### Change in volume per atom, substitution energy and distance to the site's neighbours across a set of point defects in crystals that contain indium

Here we look at 12 point defects in crystals that contain indium. For each one, the table gives the change in volume per atom, substitution energy and distance to the site's neighbours, calculated with PET-MAD-S 1.6 using UPET 0.3.1.

| crystal | crystal structure | defect | change in volume (%) | substitution energy (eV) | mean distance to neighbours (Å) |
|---|---|---|---|---|---|
| InI | Cmcm | Cd-doped, cell of 28 atoms | −1.97 | 0.7 | 3.3183 |
| Al3In | I4/mmm | Sn-doped, cell of 32 atoms | 2.12 | 0.5 | 3.0673 |
| GaInTe2 | R-3m | Ge-doped, cell of 28 atoms | 0.36 | 0.5 | 3.0040 |
| GaIn3As4 | R3m | Te-doped, cell of 32 atoms | 1.81 | −0.1 | 2.8063 |
| In3Au4Sn3 | P3m1 | Cu-doped, cell of 30 atoms | −1.16 | 0.6 | 2.7677 |
| InCuSe2 | I-42d | Na-doped, cell of 32 atoms | 0.28 | 0.2 | 2.7198 |
| GaInSbAs | R3m | Sn-doped, +1.5% biaxial strain in the (0001) plane, cell of 28 atoms | 0.64 | 0.7 | 2.6831 |
| Ga3In2As5 | R3m | Cd-doped, cell of 30 atoms | −0.36 | 0.8 | 2.5752 |
| AlGa2In2As5 | R3m | Cd-doped, cell of 30 atoms | −0.30 | 0.8 | 2.5718 |
| GaInAs2 | P-4m2 | Zn-doped, cell of 32 atoms | −1.81 | 0.3 | 2.4448 |
| Sc3GaInN5 | Cm | Y-doped, cell of 30 atoms | 2.22 | 0.8 | 2.3208 |
| InAgO2 | R-3m | Zn-doped, cell of 28 atoms | −0.18 | −0.7 | 1.8365 |

The crystal with the largest change in volume per atom is Y-doped Sc3GaInN5 (2.22 %), and the one with the smallest change in volume per atom is Cd-doped InI (−1.97 %). If we compare the change in volume per atom with the substitution energy, no clear pattern appears. Knowing one of them here does not tell us much about the other.

Each defect is neutral, and its energy is counted for atoms exchanged with the pure elements.